Below are calculated values of lattice parameter a and density for 7 crystals of space group P31m that contain carbon. The calculations used SevenNet-0 in SevenNet.

| crystal | a (Å) | density (g/cm³) |
|---|---|---|
| Si5GeSn3C9 | 5.713 | 4.929 |
| SiGe5Sn3C9 | 5.840 | 5.859 |
| Hf2TiSi3C6 | 5.721 | 6.241 |
| TaNb5C3N3 | 5.369 | 8.916 |
| WMoSiC | 5.114 | 10.310 |
| W5MoSi3C3 | 5.086 | 12.254 |
| Ta4CN | 5.360 | 14.990 |

The lattice parameter a is largest for SiGe5Sn3C9, with 5.840 Å. It is smallest for W5MoSi3C3, with 5.086 Å. In this table, the lattice parameter a tends to be smaller where the density is higher. SiGe5Sn3C9 and Si5GeSn3C9 do not fit the tendency. The density is 5.859 g/cm³ for SiGe5Sn3C9 and 4.929 g/cm³ for Si5GeSn3C9. The lattice parameter a is 5.840 Å for SiGe5Sn3C9 and 5.713 Å for Si5GeSn3C9, so the lattice parameter a of SiGe5Sn3C9 is larger.